For 10 films that contain aluminium, electron affinity, band gap and mean nearest-neighbour distance were computed using PBEsol in VASP 6.6.1, and the results are collected below.

```
crystal           crystal structure                     film  electron affinity (eV)  band gap (eV)  mean nearest-neighbour distance (Å)
Sc3AlN4(010)                 P2_1/m                    6.2 Å                     2.6           1.09                                1.992
Sc3Al2N5(010)                  Immm                    4.4 Å                     2.7           1.13                                2.076
Al6SeC3S2(10-10)                  –  10 Å, Al at the surface                     3.3           1.54                                2.013
AlInAs2(11-20)                 P3m1                    8.3 Å                     3.9           1.41                                2.487
ZnAlPS(11-20)                   R3m                   17.2 Å                     4.1           1.75                                2.304
AlGaBSb3(11-20)                P3m1                    8.3 Å                     4.3           0.42                                2.450
AlGaInAs3(010)                 Imm2                   10.3 Å                     4.3           0.65                                2.480
AlIn2N3(100)                 Cmc2_1                   10.2 Å                     4.4           0.88                                1.965
Al4C3(11-20)                   R-3m                    5.0 Å                     4.5           0.25                                1.954
AlGaIn3P5(11-20)                R3m                    6.1 Å                     4.8           0.54                                2.414
```

- A larger band gap tends to come with a smaller electron affinity in this set.
- ZnAlPS(11-20) and Sc3AlN4(010) go against this: ZnAlPS(11-20) has the larger band gap (1.75 eV against 1.09 eV), yet its electron affinity is larger, 4.1 eV against 2.6 eV.
- The electron affinity ranges from 2.6 eV for Sc3AlN4(010) to 4.8 eV for AlGaIn3P5(11-20).
- Splitting the table, the 3 crystals that contain nitrogen give a mean electron affinity of 3.2 eV, and the remaining ones 4.2 eV.